Recorded below are the distance to the site's neighbours, density of states near the Fermi level and change in volume per atom of 7 sulfur-doped crystals. Every value was calculated with r2SCAN using VASP.

```
crystal	crystal structure	defect	mean distance to neighbours (Å)	DOS within 0.4 eV of the Fermi level (states/eV per atom)	change in volume (%)
InTe	rock salt	S-doped, cell of 32 atoms	2.947	0.43	-1.516
Se	Pm-3m	S-doped, cell of 64 atoms	2.773	0.49	-0.346
YSe	rock salt	S-doped, cell of 32 atoms	2.734	0.49	-0.629
Zr3NbC4	R-3m	S-doped, cell of 32 atoms	2.494	0.23	2.258
Zr4O	Pm-3m	S-doped, cell of 35 atoms	2.470	0.74	3.046
Hf2TiCN2	P3m1	S-doped, cell of 24 atoms	2.411	0.30	3.407
WB2	P6_3/mmc	S-doped, cell of 24 atoms	1.989	0.23	2.208
```

The distance to the site's neighbours ranges from 1.989 Å for S-doped WB2 to 2.947 Å for S-doped InTe. The change in volume per atom and the distance to the site's neighbours broadly run against each other: crystals whose change in volume per atom is larger mostly have a smaller distance to the site's neighbours. The tendency fails for S-doped Zr4O relative to S-doped WB2: the change in volume per atom is larger for S-doped Zr4O (3.046 %, as against 2.208 %), whereas the distance to the site's neighbours is larger (2.470 Å, as against 1.989 Å).